We calculated the minimum optical phonon frequency and mean nearest-neighbour distance of 9 crystals that contain nitrogen with PBE in the unnamed plane-wave code, and the table collects the results.

| crystal | structure | min. optical phonon at Γ (cm⁻¹) | mean nearest-neighbour distance (Å) |
|---|---|---|---|
| Hf2Pb2N3F3 | Pmmm | −196.47 | 2.2722 |
| Sc6Cr2CN | Fm-3m | −42.45 | 2.4328 |
| GaIn2As2N | P3m1 | 27.26 | 2.3739 |
| Si3N4 | P6_3/m | 176.41 | 1.7450 |
| Nb3CrC2N2 | P-6m2 | 74.49 | 2.1701 |
| Al2GaN3 | P3m1 | 146.16 | 1.9129 |
| Ti5Nb2N7 | C2/m | 127.76 | 2.1194 |
| Ga3InN4 | Pm | 103.05 | 1.9851 |
| Y2ScInN4 | I4/mmm | 94.63 | 2.3311 |

The minimum optical phonon frequency and the mean nearest-neighbour distance tend to move in opposite directions: a higher minimum optical phonon frequency usually means a smaller mean nearest-neighbour distance. The tendency does not hold for GaIn2As2N and Hf2Pb2N3F3. Although GaIn2As2N has the higher minimum optical phonon frequency, 27.26 cm⁻¹ compared with −196.47 cm⁻¹, its mean nearest-neighbour distance of 2.3739 Å is larger than the 2.2722 Å of Hf2Pb2N3F3. Among these crystals, Si3N4 has the smallest mean nearest-neighbour distance, 1.7450 Å, while that of Sc6Cr2CN is largest, 2.4328 Å. Read the negative entries in the frequency table as imaginary frequencies. They mean the structure is not stable in the form shown.